## Mean nearest-neighbour distance and density computed for crystals that contain boron

For 7 crystals that contain boron, the mean nearest-neighbour distance and density were calculated with LDA in CP2K and collected in the table below. The mean atomic mass listed for each crystal followed from its formula and was not computed.

| crystal | structure | mean nearest-neighbour distance (Å) | mean atomic mass (u) | density (g/cm³) |
|---|---|---|---|---|
| Al6GaBP8 | P1 | 2.22 | 30.6 | 2.717 |
| Al3BSb2N2 | Pm | 1.97 | 45.4 | 4.726 |
| InB3P4 | P-43m | 2.08 | 33.9 | 3.920 |
| ZrB | rock salt | 2.41 | 51.0 | 6.020 |
| InB3N4 | Imm2 | 1.52 | 25.4 | 3.834 |
| Ti5SiB2 | I4/mcm | 2.24 | 36.1 | 4.707 |
| AlGa2B3P3N3 | P-62m | 1.82 | 27.8 | 3.196 |

The crystals with the higher mean atomic mass generally also had the larger mean nearest-neighbour distance. Not every crystal followed this tendency. Al3BSb2N2, with a mean atomic mass of 45.4 u, had a higher mean atomic mass than Al6GaBP8 (30.6 u), yet its mean nearest-neighbour distance of 1.97 Å was smaller than the 2.22 Å of Al6GaBP8. Of the crystals listed, ZrB had the largest mean nearest-neighbour distance, 2.41 Å, and InB3N4 had the smallest mean nearest-neighbour distance, 1.52 Å.